I calculated the electron affinity, minimum direct gap and ionisation energy of 8 films that contain tellurium with PW91, using GPAW, and the values are collected in the table below. The crystal structures I started from were relaxed with PBEsol.

```
crystal	crystal structure	film	electron affinity (eV)	minimum direct gap (eV)	ionisation energy (eV)
BaTe(110)	–	10 Å, Ba at the surface	2.53	1.8	4.058
BaSrTe2(110)	–	10 Å, Sr at the surface	2.73	1.9	4.371
PbTe(001)	rock salt	6.4 Å	3.11	1.3	4.383
Zn2TeSe(11-20)	P3m1	6.2 Å	3.42	2.2	5.644
ZnCd2Te3(11-20)	P3m1	6.7 Å	3.54	1.7	5.244
Zn6Te5Se(100)	C2	19.1 Å	3.67	1.5	5.189
Be3Te2O(110)	–	12 Å, O at the surface	3.90	0.7	4.582
BaPbTe2(110)	–	10 Å, Pb at the surface	4.46	1.0	5.309
```

I see a general trend: a larger electron affinity usually comes with a smaller minimum direct gap. I'd point out Zn2TeSe(11-20) and BaTe(110) as a counterexample. Zn2TeSe(11-20) has an electron affinity of 3.42 eV and BaTe(110) one of 2.53 eV, while their minimum direct gaps are 2.2 eV and 1.8 eV, so the minimum direct gap of Zn2TeSe(11-20) is larger. I get the largest minimum direct gap for Zn2TeSe(11-20) (2.2 eV) and the smallest minimum direct gap for Be3Te2O(110) (0.7 eV). I averaged the minimum direct gap separately: 1.8 eV for the 3 crystals that contain zinc, and 1.3 eV for the rest.